Electron affinity and ionisation energy for films that contain tin

We calculated the electron affinity and ionisation energy of 10 films that contain tin at the PBEsol level with VASP. The values are listed in the table below.

```
crystal           crystal structure                    film  electron affinity (eV)  ionisation energy (eV)
SnO2(100)                  P4_2/mnm                   7.2 Å                   6.389                   7.999
GeSnO4(100)                  Pmn2_1                   9.2 Å                   6.200                   6.693
Sc2SnS2O3(001)                    –  10 Å, S at the surface                   5.689                   6.368
Ge3Sn3Se4O8(001)                  –  8 Å, Se at the surface                   5.284                   5.321
PtSnTe4(100)                   C2/m                   5.5 Å                   4.908                   4.964
BeSnP2(110)                       –  10 Å, P at the surface                   4.851                   5.237
Ge3Sn(001)                     C2/m        14.3 Å, H-capped                   4.209                   4.373
SiGeSn(001)                    C2/m        16.0 Å, H-capped                   3.996                   4.528
SiGeSn2(11-20)                  R3m         8.6 Å, H-capped                   3.622                   4.502
Mg2Sn3O8(100)                  C2/m                   4.9 Å                   3.188                   6.062
```

The values of ionisation energy span the interval between 4.373 eV, for Ge3Sn(001), and 7.999 eV, for SnO2(100). The electron affinity and the ionisation energy are positively correlated in this set, in that a larger electron affinity usually goes together with a higher ionisation energy. PtSnTe4(100) and Mg2Sn3O8(100) depart from this trend: PtSnTe4(100) has the larger electron affinity (4.908 eV against 3.188 eV), yet its ionisation energy is lower (4.964 eV against 6.062 eV). Averaged over the 5 crystals that contain oxygen, the ionisation energy is 6.489 eV. For the other crystals the average is 4.721 eV.